## Table of surface energy and work function for films with (11-20) faces

The table lists the surface energy and work function of 8 films with (11-20) faces, calculated with PBEsol in GPAW 26.7.0.

<table>
<tr><th>crystal</th><th>crystal structure</th><th>film</th><th>surface energy (J/m²)</th><th>work function (eV)</th></tr>
<tr><td>Ti2CO(11-20)</td><td>R-3m</td><td>7.5 Å</td><td>2.904</td><td>3.3</td></tr>
<tr><td>PtIr(11-20)</td><td>R-3m</td><td>6.9 Å</td><td>2.687</td><td>5.2</td></tr>
<tr><td>ZrMoP2(11-20)</td><td>P-6m2</td><td>6.6 Å</td><td>2.294</td><td>3.9</td></tr>
<tr><td>Ru2N(11-20)</td><td>R-3m</td><td>4.1 Å</td><td>2.050</td><td>5.2</td></tr>
<tr><td>Zr(11-20)</td><td>hcp</td><td>4.8 Å</td><td>1.819</td><td>3.4</td></tr>
<tr><td>Al6CoNiRu(11-20)</td><td>P3m1</td><td>4.0 Å</td><td>1.651</td><td>4.4</td></tr>
<tr><td>TiAs(11-20)</td><td>NiAs type</td><td>7.2 Å</td><td>1.522</td><td>4.3</td></tr>
<tr><td>CuPtSn2(11-20)</td><td>P-3m1</td><td>6.2 Å</td><td>1.124</td><td>4.4</td></tr>
</table>

The work function does not follow the surface energy in any clear way here.